For each of 10 crystals that contain fluorine, the maximum atomic spin moment, density and volume per atom were calculated with LDA using Quantum ESPRESSO 7.5 and are given in the table below.

```
crystal                    max. spin moment of an atom (μB)  density (g/cm³)  volume per atom (Å³)
VOF (P2_1/c)                                          1.531             4.95                   9.6
VOF (R-3)                                             1.493             4.65                  10.2
CdCoF4 (P4/mmm)                                       2.564             6.25                  11.0
CdNiF4 (P4/mmm)                                       1.616             6.22                  11.0
NiPtF6 (R-3)                                          1.536             6.92                  11.0
CdCuF4 (P4/mmm)                                       0.629             6.29                  11.1
CdFeF4 (P4/mmm)                                       3.461             6.01                  11.2
Ba2GaFeO4F2 (I4/mmm)                                  3.241             6.68                  12.5
RbMnF3 (cubic perovskite)                             4.007             4.68                  14.0
TiClF (P6_3/mmc)                                      0.460             3.10                  18.2
```

No clear relation between the maximum atomic spin moment and the volume per atom is apparent in these data. The maximum atomic spin moment is largest for RbMnF3, at 4.007 μB, and smallest for TiClF, at 0.460 μB.